## Calculated mean nearest-neighbour distance and minimum direct gap across crystals that contain rubidium

For 11 crystals that contain rubidium, we calculate the mean nearest-neighbour distance and minimum direct gap with PBEsol, running the calculations in GPAW, and collect the results in the table below.

```
crystal     structure  mean nearest-neighbour distance (Å)  minimum direct gap (eV)
RbMnSb         P4/nmm                                 3.01                     0.66
Rb2InAgCl6      Fm-3m                                 2.75                     0.76
RbYSO            Pmm2                                 2.43                     1.39
CsRbTeI6        F-43m                                 3.19                     1.50
Rb2TeI3Cl3        R3m                                 2.92                     1.97
RbBrO3            R3m                                 1.96                     3.57
CsRbGe2Cl6         Pm                                 2.54                     3.60
CsRbYTlCl6      F-43m                                 2.91                     3.81
Rb2HfCl6        Fm-3m                                 2.69                     3.98
RbCl        rock salt                                 3.26                     4.92
CsRbHfF6         P3m1                                 2.23                     7.29
```

No crystal here has a minimum direct gap above that of CsRbHfF6, 7.29 eV, and none falls below that of RbMnSb, 0.66 eV. This set of crystals reveals no clear connection between the mean nearest-neighbour distance and the minimum direct gap.